## Table of calculated band gap, longitudinal speed of sound and bulk modulus for crystals that contain gallium

For 10 crystals that contain gallium, the band gap, longitudinal speed of sound and bulk modulus were calculated with r2SCAN using the unnamed code. The results are collected in the following table.

```
crystal    structure  band gap (eV)  longitudinal speed of sound (km/s)  bulk modulus (GPa)
AlGa3O6           R3            4.2                               8.171               239.8
Al5GaN6         P31m            4.4                              10.040               208.5
YAlGaInO6         R3            3.5                               6.870               171.2
Al5GaP3N3       P3m1            0.0                               8.234               122.4
Ga4SbAsP2         Cm            0.5                               5.270                72.3
GaIn3P4         Amm2            1.0                               5.167                71.7
AlGaSbP         Pmm2            0.6                               5.418                68.4
AlGaInAs3     P6_3mc            0.6                               4.901                67.1
AlGa2Sb3       I-4m2            0.8                               4.429                54.2
MgGa2Te4         I-4            1.8                               3.260                29.6
```

A higher longitudinal speed of sound mostly goes together with a higher bulk modulus in this table. One departure from the trend concerns Al5GaN6 and AlGa3O6. With a longitudinal speed of sound of 10.040 km/s, Al5GaN6 lies above AlGa3O6 at 8.171 km/s, but its bulk modulus, 208.5 GPa, is lower than that of AlGa3O6, 239.8 GPa.